This table collects calculated values for 8 sheets that contain tellurium. The properties shown are ionisation energy, electron affinity and minimum direct gap, and every value comes from SCAN calculations in VASP. The atomic positions and cell shapes come from an earlier relaxation with PBE+D3(BJ).

```
crystal,form,ionisation energy (eV),electron affinity (eV),minimum direct gap (eV)
BiSbTeSe2,3 layers,5.42,4.872,0.5
WTeSe,4 layers,4.20,3.457,1.5
BiSbTe3,single layer,5.20,4.308,1.0
BiSbTe2Se,single layer,5.23,4.341,1.2
Bi2Te2Se,2 layers,5.17,4.593,0.6
Bi2Sb2Te3S3,single layer,5.58,4.713,1.2
Sb4Te3Se3,single layer,5.23,4.522,1.0
Sb6Te8S,2 layers,4.85,4.398,0.5
```

The electron affinity and the ionisation energy tend to go together here. In most cases, a crystal whose electron affinity is larger also has an ionisation energy that is higher, although there can be exceptions. We can see an exception when we compare Bi2Te2Se with BiSbTe2Se. Bi2Te2Se has the larger electron affinity (4.593 eV against 4.341 eV), and yet its ionisation energy of 5.17 eV is lower than the 5.23 eV of BiSbTe2Se.

Let us look at one more case that does not follow the pattern. For Sb6Te8S the electron affinity is 4.398 eV and for BiSbTe3 it is 4.308 eV, so Sb6Te8S has the larger electron affinity. Even so, its ionisation energy of 4.85 eV is lower than the value of 5.20 eV for BiSbTe3. The electron affinity spans a range from 3.457 eV for WTeSe up to 4.872 eV for BiSbTeSe2. These are the smallest and largest values in the table. The 5 crystals that contain bismuth have a mean electron affinity of 4.565 eV, while the rest have a mean of 4.126 eV.